## Band gap, density, effective electron mass and lattice parameter a across crystals with the rock-salt structure

Here are calculated band gap, density, effective electron mass and lattice parameter a for 12 crystals with the rock-salt structure. The calculations were done with r2SCAN in VASP 6.6.1.

| crystal | band gap (eV) | density (g/cm³) | electron mass (mₑ) | a (Å) |
|---|---|---|---|---|
| AgCl | 1.4 | 5.594 | 0.29 | 5.5417 |
| CsCl | 5.5 | 3.251 | 0.42 | 7.0069 |
| InCl | 1.6 | 3.841 | 0.30 | 6.3812 |
| LiBr | 6.0 | 3.573 | 0.37 | 5.4569 |
| LiI | 5.1 | 4.127 | 0.56 | 5.9952 |
| GaN | 1.1 | 7.380 | 0.24 | 4.2239 |
| CsI | 4.5 | 3.647 | 0.36 | 7.7925 |
| KCl | 5.8 | 1.990 | 0.45 | 6.2892 |
| PbTe | 1.1 | 8.009 | 0.15 | 6.5238 |
| TlCl | 2.7 | 5.991 | 0.35 | 6.4305 |
| AlN | 5.6 | 4.149 | 0.40 | 4.0337 |
| MgS | 3.4 | 2.673 | 0.35 | 5.1932 |

On the whole, band gap rises with effective electron mass in this table, with some exceptions. LiI does not fit the trend. Compared with LiBr, its effective electron mass is larger (0.56 mₑ against 0.37 mₑ), while its band gap is smaller (5.1 eV against 6.0 eV).